## Calculated density of states near the Fermi level and distance to the site's neighbours for point defects in crystals that contain aluminium

We calculated the density of states near the Fermi level and distance to the site's neighbours of 18 point defects in crystals that contain aluminium with HSE06, using the unnamed code. The results are collected in the table.

| crystal | crystal structure | defect | DOS within 0.4 eV of the Fermi level (states/eV per atom) | mean distance to neighbours (Å) |
|---|---|---|---|---|
| TaAl3 | I4/mmm | In-doped, cell of 36 atoms | 0.129 | 2.87 |
| AlP | NiAs type | 2.78% Si | 0.141 | 2.59 |
| Al5Mo | R-3c | Ni-doped, cell of 48 atoms | 0.147 | 2.72 |
| AlCu | C2/m | Pd-doped, cell of 30 atoms | 0.164 | 2.63 |
| AlPd | P2_13 | Si-doped, cell of 32 atoms | 0.172 | 2.56 |
| AlCo2Si2 | P-3m1 | Cu-doped, cell of 30 atoms | 0.191 | 2.50 |
| Nb2Al3Cu | P6_3/mmc | 8.33% Pd | 0.237 | 2.51 |
| Al6Ni3PtRu2 | P4/mmm | 8.33% Ge | 0.240 | 2.73 |
| Ti5Al2C3 | R-3m | Sn-doped, cell of 40 atoms | 0.242 | 2.99 |
| Ti2AlC | P6_3/mmc | 5.56% Sn | 0.274 | 3.01 |
| Nb2AlC | P6_3/mmc | 25% Sn | 0.329 | 3.04 |
| Ti2AlN | P6_3/mmc | P-doped, cell of 32 atoms | 0.330 | 2.24 |
| CaAl2Ni3 | P6/mmm | Zr-doped, cell of 36 atoms | 0.344 | 3.09 |
| AlIr | CsCl type | 6.25% Pb | 0.365 | 2.68 |
| Al | I4/mmm | 6.25% Ru | 0.380 | 2.76 |
| AlPt3 | P4/mbm | Au-doped, cell of 32 atoms | 0.384 | 2.84 |
| Ti3AlC | Pm-3m | Nb-doped, cell of 40 atoms | 0.457 | 2.15 |
| Nb4Al3 | P6/mmm | Mo-doped, cell of 28 atoms | 0.618 | 3.02 |

Zr-doped CaAl2Ni3 came out with the largest distance to the site's neighbours, 3.09 Å, while Nb-doped Ti3AlC had the smallest distance to the site's neighbours, 2.15 Å. Across the table, the density of states near the Fermi level gave no clear indication of the distance to the site's neighbours.